Below are the Poisson's ratio, elastic constant C11, density and Young's modulus of 9 crystals that contain tungsten, each calculated with PET-MAD-S 1.6 using UPET.

| crystal | Poisson's ratio | C11 (GPa) | density (g/cm³) | Young's modulus (GPa) |
|---|---|---|---|---|
| WSe3 (P4/nmm) | 0.295 | 95.4 | 5.413 | 36 |
| Cs2TiWI6 (P-3m1) | 0.254 | 23.9 | 5.621 | 27 |
| TiAlWC (R3m) | 0.245 | 273.4 | 8.374 | 232 |
| Zr2WMoN4 (P-6m2) | 0.446 | 304.0 | 8.433 | 74 |
| V2WCN2 (P3m1) | 0.193 | 592.4 | 9.735 | 557 |
| TaWSiC (P3m1) | 0.245 | 375.7 | 12.860 | 356 |
| HfRuWC (P-6m2) | 0.310 | 413.3 | 14.330 | 280 |
| WMo (CsCl type) | 0.308 | 348.5 | 14.604 | 252 |
| TaRuWC (P-6m2) | 0.313 | 451.3 | 14.999 | 315 |

Of all entries, TaRuWC shows the highest density, 14.999 g/cm³. At the other end is WSe3, with 5.413 g/cm³. As a rule, the elastic constant C11 is higher where the density is higher, with some exceptions. I note an exception in WMo and V2WCN2. The density is 14.604 g/cm³ for WMo and 9.735 g/cm³ for V2WCN2, and the elastic constant C11 is 348.5 GPa and 592.4 GPa, so the elastic constant C11 of WMo is lower. The 5 crystals that contain carbon have a mean density of 12.060 g/cm³. The others average 8.518 g/cm³.